The table covers 11 crystals of space group I4mm. Their elastic constant C33, elastic constant C44, maximum zone-centre phonon frequency without LO shift and Young's modulus were not measured but calculated, using PBEsol as implemented in VASP.

| crystal | C33 (GPa) | C44 (GPa) | max. phonon at Γ, no LO shift (cm⁻¹) | Young's modulus (GPa) |
|---|---|---|---|---|
| Sc3Al3InN7 | 377 | 175.48 | 830.6 | 368.9 |
| TiTaNbC3 | 687 | 184.21 | 696.9 | 533.6 |
| Hf2MoC2N | 583 | 139.05 | 668.0 | 455.6 |
| Y2Sc4InN7 | 308 | 133.01 | 641.4 | 311.3 |
| ZrTiNbN3 | 566 | 120.08 | 608.9 | 402.1 |
| ZrHf2CN2 | 573 | 162.33 | 577.0 | 459.8 |
| TiAlRu | 210 | 96.45 | 387.2 | 207.6 |
| Al2NiAgRu | 218 | 97.11 | 335.3 | 213.0 |
| MnFeCo | 218 | 137.53 | 294.2 | 233.7 |
| YZnPt | 144 | 29.75 | 217.5 | 81.6 |
| YNbPd | 119 | 49.12 | 200.8 | 95.5 |

In most pairs of crystals, the one with the higher elastic constant C33 also had the higher maximum zone-centre phonon frequency without LO shift. Hf2MoC2N and Sc3Al3InN7 did not fit this. The elastic constant C33 of Hf2MoC2N was higher (583 GPa against 377 GPa), but its maximum zone-centre phonon frequency without LO shift, 668.0 cm⁻¹, was lower than the 830.6 cm⁻¹ of Sc3Al3InN7.

Likewise, ZrHf2CN2 had a higher elastic constant C33 than Y2Sc4InN7, 573 GPa compared with 308 GPa. Its maximum zone-centre phonon frequency without LO shift, at 577.0 cm⁻¹, was nevertheless lower than the 641.4 cm⁻¹ recorded for Y2Sc4InN7. At the two ends of the range of maximum zone-centre phonon frequency without LO shift stood Sc3Al3InN7 with 830.6 cm⁻¹ and YNbPd with 200.8 cm⁻¹.

Some of the crystals listed here exist only on paper. The calculations did not establish whether each of them can be made.